**Crystals with the rock-salt structure and their computed lattice parameter a, bulk modulus and Young's modulus**

This table covers 14 crystals with the rock-salt structure. The columns give lattice parameter a, bulk modulus and Young's modulus, calculated with PET-OMat-S using UPET 0.3.1.

```json
[
  {"crystal": "TlI", "a (Å)": 7.12, "bulk modulus (GPa)": 13.54, "Young's modulus (GPa)": 15},
  {"crystal": "SiSn", "a (Å)": 5.66, "bulk modulus (GPa)": 48.14, "Young's modulus (GPa)": 47},
  {"crystal": "YBi", "a (Å)": 6.34, "bulk modulus (GPa)": 51.10, "Young's modulus (GPa)": 67},
  {"crystal": "GeTe", "a (Å)": 6.00, "bulk modulus (GPa)": 35.76, "Young's modulus (GPa)": 68},
  {"crystal": "GaP", "a (Å)": 5.16, "bulk modulus (GPa)": 93.29, "Young's modulus (GPa)": 71},
  {"crystal": "MgTe", "a (Å)": 5.97, "bulk modulus (GPa)": 46.14, "Young's modulus (GPa)": 78},
  {"crystal": "ZrAs", "a (Å)": 5.47, "bulk modulus (GPa)": 122.54, "Young's modulus (GPa)": 118},
  {"crystal": "MgS", "a (Å)": 5.23, "bulk modulus (GPa)": 71.26, "Young's modulus (GPa)": 124},
  {"crystal": "ZrB", "a (Å)": 4.91, "bulk modulus (GPa)": 160.99, "Young's modulus (GPa)": 147},
  {"crystal": "TbO", "a (Å)": 4.85, "bulk modulus (GPa)": 120.74, "Young's modulus (GPa)": 190},
  {"crystal": "YO", "a (Å)": 4.81, "bulk modulus (GPa)": 123.73, "Young's modulus (GPa)": 204},
  {"crystal": "BeO", "a (Å)": 3.66, "bulk modulus (GPa)": 211.11, "Young's modulus (GPa)": 279},
  {"crystal": "MgO", "a (Å)": 4.26, "bulk modulus (GPa)": 152.79, "Young's modulus (GPa)": 279},
  {"crystal": "VC", "a (Å)": 4.16, "bulk modulus (GPa)": 274.46, "Young's modulus (GPa)": 512}
]
```

As a tendency, a larger lattice parameter a goes with a lower bulk modulus. One exception involves YBi and MgTe. Of the two, YBi has the larger lattice parameter a, 6.34 Å to 5.97 Å. Its bulk modulus, at 51.10 GPa, is higher than the 46.14 GPa of MgTe. ZrAs and GaP form one more exception. ZrAs has the larger lattice parameter a of the two, 5.47 Å against 5.16 Å. Its bulk modulus is higher all the same, 122.54 GPa against 93.29 GPa. Of all entries, VC has the highest bulk modulus (274.46 GPa). TlI has the lowest (13.54 GPa).